Crystals that contain calcium and their density, volume per atom, band gap and formation energy

Below are density, volume per atom, band gap and formation energy of 9 crystals that contain calcium, calculated with WC using Quantum ESPRESSO.

```
crystal     structure  density (g/cm³)  volume per atom (Å³)  band gap (eV)  formation energy (eV/atom)
CaAl2Si2        P-3m1              2.4                 20.77            0.0                       -0.32
CaB6            Pm-3m              2.5                 10.09            0.0                       -0.40
CaMg2AsP         P3m1              2.9                 22.08            1.2                       -0.97
CaGa6           Pm-3m              3.7                 29.42            0.0                        0.20
CaMg2Sb2        P-3m1              4.0                 27.76            0.7                       -0.74
CaMg2Bi2        P-3m1              5.7                 29.50            0.5                       -0.59
CaTi2PbO6        Pmm2              5.8                 12.63            2.4                       -2.81
CaZrTiPbO6         Pm              6.0                 13.36            2.9                       -2.85
CaZr2PbO6        Pmm2              6.1                 14.24            3.2                       -2.90
```

CaZr2PbO6 and CaAl2Si2 mark the two ends of the range in density, with 6.1 g/cm³ and 2.4 g/cm³. As a rule, the entries with a larger band gap are also those with a higher density. CaMg2AsP and CaMg2Bi2 go against this: CaMg2AsP has the larger band gap of the two (1.2 eV against 0.5 eV), yet its density is lower, 2.9 g/cm³ against 5.7 g/cm³. Split by whether they contain lead, the crystals differ in mean density: 6.0 g/cm³ for those 3, 3.5 g/cm³ for the others.